**Tabulated lattice parameter c and volume per atom of crystals of space group Ccc2**

This memo reports the lattice parameter c and volume per atom of 7 crystals of space group Ccc2. All values were calculated with PBE using VASP.

```
crystal	c (Å)	volume per atom (Å³)
Li2Si2O5	4.84	11.7
Co2Cu2Si	5.20	12.1
Co2Ir2P	5.45	12.9
Na2Si2O5	5.03	14.2
Zn2Ga2Au	5.75	18.2
Zn2AuGe2	6.54	18.7
Zn2AuSn2	6.10	22.1
```

- The largest lattice parameter c in the table belongs to Zn2AuGe2 (6.54 Å). The smallest belongs to Li2Si2O5 (4.84 Å).
- The data indicate that volume per atom and lattice parameter c tend to increase together. A larger volume per atom is mostly accompanied by a larger lattice parameter c.
- The tendency is not followed by Na2Si2O5 and Co2Cu2Si. Here Na2Si2O5 has the larger volume per atom, 14.2 Å³ compared with 12.1 Å³, while its lattice parameter c of 5.03 Å is smaller than the value of 5.20 Å for Co2Cu2Si.
- A mean lattice parameter c of 6.13 Å is obtained for the 3 crystals that contain zinc, against 5.13 Å for all others.